### Table of Young's modulus, elastic constant C33 and volume per atom for crystals that contain aluminium

For 10 crystals that contain aluminium, the Young's modulus, elastic constant C33 and volume per atom were calculated with PET-MAD-S 1.6 using UPET and are given below.

```
crystal        structure  Young's modulus (GPa)  C33 (GPa)  volume per atom (Å³)
Ti3Al2WC2           P3m1                 276.99        280                  13.6
ScAl2GaN4           P3m1                 206.07        310                  11.6
AlCu2Pt            P-3m1                 173.25        273                  13.5
AlGaBAs3            P3m1                 131.57        208                  19.8
Al4As3P              R3m                 103.49        143                  22.3
Al2GaSbP2           P3m1                  97.06        142                  23.1
AlGaIn4P6           P3m1                  89.97        148                  23.9
Al5Cu              P-3m1                  71.26        154                  15.2
AlGaIn4Sb2As4       P3m1                  66.22        100                  28.7
AlIn2Bi3            P3m1                  51.22         74                  36.2
```

Of the crystals listed, AlIn2Bi3 has the largest volume per atom (36.2 Å³) and ScAl2GaN4 the smallest (11.6 Å³). Crystals with a larger volume per atom mostly have a lower elastic constant C33. Ti3Al2WC2 and AlCu2Pt run against this tendency. The volume per atom is 13.6 Å³ for Ti3Al2WC2 and 13.5 Å³ for AlCu2Pt, but the elastic constant C33 of Ti3Al2WC2, 280 GPa, is higher than that of AlCu2Pt, 273 GPa. Crystals that contain indium, 3 in this table, reach a mean volume per atom of 29.6 Å³. The remaining crystals have a mean of 17.0 Å³.